**Surface energy, density of states near the Fermi level and work function of films with (010) faces**

We calculated the surface energy, density of states near the Fermi level and work function of 6 films with (010) faces. The method was PBEsol, and the runs were done in VASP.

```
crystal         crystal structure    film  surface energy (J/m²)  DOS within 0.2 eV of the Fermi level (states/eV per atom)  work function (eV)
ZrTiN2(010)                  Pmmn   4.4 Å                  1.532                                                      0.489                 2.7
Mn2AsP(010)                Pmc2_1  11.8 Å                  2.224                                                      0.628                 3.7
VCo2NiSi2(010)             P2_1/m   5.3 Å                  2.712                                                      1.012                 4.9
TaMo(010)                    Cmmm  11.5 Å                  2.807                                                      0.817                 4.7
VW(010)                      Cmmm   6.6 Å                  3.263                                                      1.124                 4.9
TaNbB2(010)                  Amm2   8.2 Å                  4.351                                                      0.590                 4.2
```

In the table, VW(010) has the highest density of states near the Fermi level. That value is 1.124 states/eV per atom. At the other end sits ZrTiN2(010), with 0.489 states/eV per atom. The work function and the density of states near the Fermi level tend to move together. A larger work function usually comes with a higher density of states near the Fermi level. There can be exceptions. Not every pair follows this. For TaNbB2(010), the work function is 4.2 eV, above the 3.7 eV of Mn2AsP(010). But the density of states near the Fermi level of TaNbB2(010) is 0.590 states/eV per atom, which is lower than the 0.628 states/eV per atom of Mn2AsP(010).